Results for crystals of space group Pmm2 that contain phosphorus: bulk modulus, lattice parameter a and maximum zone-centre phonon frequency without LO shift

The table below lists the bulk modulus, lattice parameter a and maximum zone-centre phonon frequency without LO shift of 9 crystals of space group Pmm2 that contain phosphorus, as calculated with PET-OMat-S in UPET.

```
crystal    bulk modulus (GPa)  a (Å)  max. phonon at Γ, no LO shift (cm⁻¹)
GaTlAsP                  52.6  4.141                                 293.5
Ga4SbAs2P                57.4  4.107                                 331.8
Cu3SbP                   77.4  3.171                                 339.8
Cu3AsP                   85.6  3.764                                 343.4
Mg3AsP                   47.6  4.269                                 353.8
Cu3BiP                   64.8  3.403                                 362.6
Ta3NbP4                 196.3  3.321                                 410.7
TaCrMo2P4               199.3  3.187                                 420.9
Al6AsP5                  79.9  3.919                                 451.6
```

Looking at the bulk modulus column, TaCrMo2P4 stands at the top with 199.3 GPa, whereas Mg3AsP, at 47.6 GPa, has the lowest bulk modulus of the table. Across the table, crystals with a larger lattice parameter a mostly have a lower bulk modulus, although the link is not strict. A counterexample appears with Cu3AsP and Cu3SbP: with 3.764 Å against 3.171 Å, Cu3AsP has the larger lattice parameter a, and still its bulk modulus is higher, at 85.6 GPa compared with 77.4 GPa.

These calculations leave open whether all the crystals can be made, since some of them have so far existed only on paper.